## Films that contain cadmium, with calculated band gap, surface energy and electron affinity

Listed below are 14 films that contain cadmium with their band gap, surface energy and electron affinity, as calculated with PBEsol in VASP 6.6.1.

| crystal | crystal structure | film | band gap (eV) | surface energy (J/m²) | electron affinity (eV) |
|---|---|---|---|---|---|
| Mg2ZnCdO4(11-20) | P3m1 | 5.0 Å | 1.828 | 1.1 | 3.8 |
| Mg2ZnCdS4(11-20) | R-3m | 9.2 Å | 0.757 | 0.8 | 4.3 |
| Na2CdSnS4(001) | I-42m | 9.9 Å | 0.425 | 0.8 | 5.7 |
| ZnCdO2(11-20) | P3m1 | 16.8 Å | 0.406 | 0.7 | 5.2 |
| CaCdF4(11-20) | R-3m | 7.6 Å | 3.992 | 0.6 | 3.0 |
| Cd2As3I(001) | C2/c | 7.8 Å | 0.385 | 0.5 | 4.4 |
| Ga4CdSb4S(11-20) | R3m | 8.6 Å | 0.818 | 0.5 | 4.0 |
| CdSnP2(11-20) | R3m | 4.2 Å | 1.312 | 0.5 | 4.2 |
| CdSiCS(11-20) | P3m1 | 10.0 Å | 0.847 | 0.4 | 4.0 |
| CdHg4S5(11-20) | R3m | 6.2 Å | 1.010 | 0.3 | 4.6 |
| CdSnTeSe(11-20) | R3m | 8.5 Å | 0.619 | 0.3 | 3.9 |
| ZnCdTe2(11-20) | R3m | 6.6 Å | 1.548 | 0.3 | 3.7 |
| Cd3Hg3TeSe2S3(10-10) | P31m | 6.4 Å | 1.484 | 0.3 | 4.2 |
| ZnCd4Te4Se(11-20) | R3m | 4.5 Å | 1.990 | 0.2 | 3.5 |

A larger band gap mostly went together with a smaller electron affinity. Compared with CdSnTeSe(11-20), CdHg4S5(11-20) had a larger band gap, 1.010 eV against 0.619 eV, but a larger electron affinity, 4.6 eV against 3.9 eV, contrary to the tendency. Na2CdSnS4(001) and Cd2As3I(001) likewise did not follow the tendency: with 0.425 eV against 0.385 eV, Na2CdSnS4(001) had the larger band gap, while its electron affinity was larger, at 5.7 eV against 4.4 eV for Cd2As3I(001). The largest band gap was calculated for CaCdF4(11-20), at 3.992 eV, and the smallest band gap for Cd2As3I(001), at 0.385 eV.